Computed volume per atom, formation energy and density of selected crystals that contain aluminium

Using MACE with MACE-MPA-0, the volume per atom, formation energy and density of 17 crystals that contain aluminium were calculated, and they are listed in the following table.

| crystal | structure | volume per atom (Å³) | formation energy (eV/atom) | density (g/cm³) |
|---|---|---|---|---|
| Ta2AlCN2 | Pm | 11.2 | −0.458 | 10.565 |
| ZnAlPt | half-Heusler | 17.5 | −0.630 | 9.073 |
| AlCoRu | Cmcm | 13.0 | −0.212 | 7.986 |
| LaLu2AlO6 | I4/m | 13.1 | −3.092 | 7.745 |
| Al2CoRu | P4mm | 12.7 | −0.628 | 7.016 |
| ZrAl2PbO6 | Imm2 | 11.0 | −2.727 | 6.777 |
| LiZnAl4Fe2Ni4 | Pm | 12.0 | −0.366 | 6.072 |
| TaAl10W | P312 | 15.4 | −0.176 | 5.709 |
| AlGa2In3Sb6 | P3m1 | 32.9 | −0.125 | 5.220 |
| AlGaO3 | I4/mcm | 9.6 | −2.143 | 4.990 |
| Zn2AlPN4 | I-4 | 10.7 | −0.698 | 4.759 |
| ZnAl3In | P-1 | 18.7 | 0.108 | 4.632 |
| YAl2GaN4 | P3m1 | 12.7 | −1.077 | 4.395 |
| Ti2Al3Co | Pmm2 | 14.8 | −0.393 | 4.395 |
| GaAl3N4 | P3m1 | 10.9 | −1.227 | 3.923 |
| Al2Ga4AsP5 | P1 | 21.4 | −0.475 | 3.647 |
| GaAlP2 | F-43m | 20.8 | −0.528 | 3.162 |

Among these crystals, the density is highest for Ta2AlCN2 (10.565 g/cm³) and lowest for GaAlP2 (3.162 g/cm³). Comparing the volume per atom with the density across the table reveals no clear pattern. To obtain the density in g/cm³, the mean atomic mass in u is divided by the volume per atom in Å³, and the result is multiplied by 1.6605. With a volume per atom of 11.2 Å³, Ta2AlCN2 is very close to ZrAl2PbO6 (11.0 Å³), but its density of 10.565 g/cm³ differs clearly from the 6.777 g/cm³ of ZrAl2PbO6.